# The work function, mean nearest-neighbour distance and surface energy of films with (010) faces

Here we collect 11 films with (010) faces and list their work function, mean nearest-neighbour distance and surface energy. All values were calculated with PBEsol, using VASP.

```
crystal	crystal structure	film	work function (eV)	mean nearest-neighbour distance (Å)	surface energy (J/m²)
GaIn2(010)	Fmmm	11.9 Å	3.975	2.992	0.47
TiCo2MoSi2(010)	Pmc2_1	13.8 Å	4.042	2.344	3.15
PdBi2(010)	C2/m	8.5 Å	4.258	2.755	0.77
Sb2Te3(010)	Immm	9.4 Å	4.277	2.983	0.24
InAlSb2(010)	Cm	11.2 Å	4.360	2.834	0.41
Pd7Se2(010)	P2_1/c	5.3 Å	4.755	2.417	1.16
NaO2(010)	Pnnm	11.1 Å	4.784	1.667	0.36
NiSi(010)	Pmmn	6.5 Å	4.898	2.298	1.93
FeCo(010)	Cmme	4.0 Å	4.954	2.354	2.57
CoReP(010)	Pnma	7.5 Å	5.158	2.235	2.59
CuF2(010)	P2_1/c	4.6 Å	7.263	1.945	0.54
```

A larger mean nearest-neighbour distance usually goes with a smaller work function in this table. This is a tendency, and it has exceptions. A counterexample is InAlSb2(010), which has a larger mean nearest-neighbour distance than TiCo2MoSi2(010) (2.834 Å against 2.344 Å) and still a work function that is larger (4.360 eV against 4.042 eV). Of all the crystals listed, CuF2(010) has the largest work function (7.263 eV) and GaIn2(010) the smallest (3.975 eV).